## Point defects in crystals that contain arsenic: defect formation energy, maximum shift of a host atom and outward shift of the neighbours

Calculated values of defect formation energy, maximum shift of a host atom and outward shift of the neighbours are given for 12 point defects in crystals that contain arsenic. The calculations used PBE in VASP 6.6.1.

| crystal | crystal structure | defect | defect formation energy (eV) | max. shift of a host atom (Å) | mean outward shift of neighbours (Å) |
|---|---|---|---|---|---|
| B2AsN | P-4m2 | N vacancy, cell of 31 atoms | 3.23 | 0.46 | 0.4 |
| Al2SbAs | R3m | Sb-on-Al antisite (next to 3 As and 1 Sb), cell of 28 atoms | 1.65 | 0.33 | 0.3 |
| GaInAsP | R3m | In-on-As antisite, cell of 28 atoms | 2.38 | 0.13 | 0.1 |
| AlGa2Sb2As | Imm2 | As-on-Ga antisite (next to 4 Sb), cell of 30 atoms | 1.39 | 0.13 | 0.1 |
| Al6GaAs7 | R3m | Ga-on-Al antisite (site 2 of 6), cell of 42 atoms | 0.30 | 0.01 | 0.0 |
| In3SbAsP | Pm | As-on-In antisite (site 1 of 6), cell of 24 atoms | 1.15 | 0.09 | 0.0 |
| CaAgAs | P-62m | As vacancy (next to 6 Ag and 3 Ca), cell of 26 atoms | 2.10 | 0.14 | −0.1 |
| Co2Cu2SbAs | P4mm | Cu-on-Sb antisite, cell of 24 atoms | 0.88 | 0.26 | −0.1 |
| Ga6AsP5 | Pmm2 | P vacancy (site 1 of 3), cell of 23 atoms | 3.12 | 0.63 | −0.2 |
| Al5GaAs5P | Pm | As vacancy (site 2 of 5), cell of 23 atoms | 3.77 | 0.54 | −0.2 |
| AlIn2SbAs2 | Imm2 | Al vacancy, cell of 29 atoms | 2.77 | 0.43 | −0.2 |
| AlGa3As2N2 | P3m1 | As vacancy (next to 3 Al and 1 Ga), cell of 31 atoms | 1.68 | 0.34 | −0.3 |

On the whole, the maximum shift of a host atom rises with the defect formation energy. The In-on-As antisite in GaInAsP and the Sb-on-Al antisite in Al2SbAs run against this: the In-on-As antisite in GaInAsP has the higher defect formation energy (2.38 eV against 1.65 eV), yet its maximum shift of a host atom is smaller, 0.13 Å against 0.33 Å. The highest defect formation energy belongs to the As vacancy in Al5GaAs5P and the lowest defect formation energy to the Ga-on-Al antisite in Al6GaAs7. Only neutral defects are considered, with atoms exchanged with the pure elements.